## Effective electron mass, formation energy and density of crystals of space group Pmm2 that contain oxygen

For 12 crystals of space group Pmm2 that contain oxygen, the table gives the effective electron mass, formation energy and density as calculated with PBE in the unnamed plane-wave code.

| crystal | electron mass (mₑ) | formation energy (eV/atom) | density (g/cm³) |
|---|---|---|---|
| Zr11VO24 | 2.7 | -3.278 | 5.8 |
| Zr2HfTiO8 | 1.3 | -3.235 | 6.6 |
| KLaTi2O6 | 1.0 | -3.043 | 5.0 |
| KLaZr2O6 | 0.8 | -3.184 | 5.2 |
| Sr2ZrTiO6 | 0.8 | -3.180 | 5.0 |
| BaSrTiPbO6 | 0.7 | -2.362 | 6.5 |
| TiSnPb2O6 | 0.6 | -1.820 | 8.1 |
| BaSrHf2O6 | 0.5 | -3.309 | 7.7 |
| Zr2HfSnO8 | 0.5 | -2.907 | 7.2 |
| HfSnPb2O6 | 0.4 | -1.925 | 9.3 |
| Zr2HfGeO8 | 0.4 | -2.806 | 6.9 |
| BaSrZrPbO6 | 0.3 | -2.444 | 6.7 |

Where the effective electron mass is larger, the density is usually lower. TiSnPb2O6 and BaSrZrPbO6 are an exception. With 0.6 mₑ against 0.3 mₑ, TiSnPb2O6 has the larger effective electron mass, yet its density of 8.1 g/cm³ is higher than the 6.7 g/cm³ of BaSrZrPbO6.